For 12 crystals that contain cadmium, the mean nearest-neighbour distance, band gap and density were calculated with r2SCAN+D3(BJ) in GPAW and are given in the table. Unlike the other columns, the mean atomic mass needs no calculation beyond the formula.

| crystal | mean atomic mass (u) | mean nearest-neighbour distance (Å) | band gap (eV) | density (g/cm³) |
|---|---|---|---|---|
| ZnCd (WC type) | 89 | 2.9039 | 0.0 | 8.43 |
| SrCd (CsCl type) | 100 | 3.4671 | 0.0 | 5.18 |
| CdCl2 (R-3m) | 61 | 2.6363 | 4.1 | 4.13 |
| LiAlCd2Se4 (I-42m) | 72 | 2.4726 | 2.2 | 4.68 |
| CdSnTeSe (P-6m2) | 109 | 2.7620 | 0.0 | 5.06 |
| CdI2 (R-3m) | 122 | 2.9990 | 2.5 | 5.58 |
| MgCdTe2 (P3m1) | 98 | 2.7919 | 1.9 | 4.82 |
| CdBr2 (R-3m) | 91 | 2.7840 | 3.4 | 5.19 |
| CdSnS2 (R3m) | 74 | 2.5342 | 1.0 | 4.49 |
| Cd2BiCl (R3m) | 117 | 2.8041 | 0.0 | 5.79 |
| ZnCd2Cl6 (P-3m1) | 56 | 2.5790 | 4.3 | 3.98 |
| MgCdTe2 (P-4m2) | 98 | 2.7885 | 2.1 | 4.82 |

Mean nearest-neighbour distance ranges from 2.4726 Å for LiAlCd2Se4 to 3.4671 Å for SrCd. Density and mean nearest-neighbour distance tend to rise together in this table. An exception: Cd2BiCl, with density 5.79 g/cm³, has a mean nearest-neighbour distance of 2.8041 Å, while SrCd, with density 5.18 g/cm³, has 3.4671 Å. So Cd2BiCl has the higher density, but its mean nearest-neighbour distance is smaller. Mean nearest-neighbour distance grows steadily down the group: CdCl2 2.6363 Å, CdBr2 2.7840 Å, CdI2 2.9990 Å.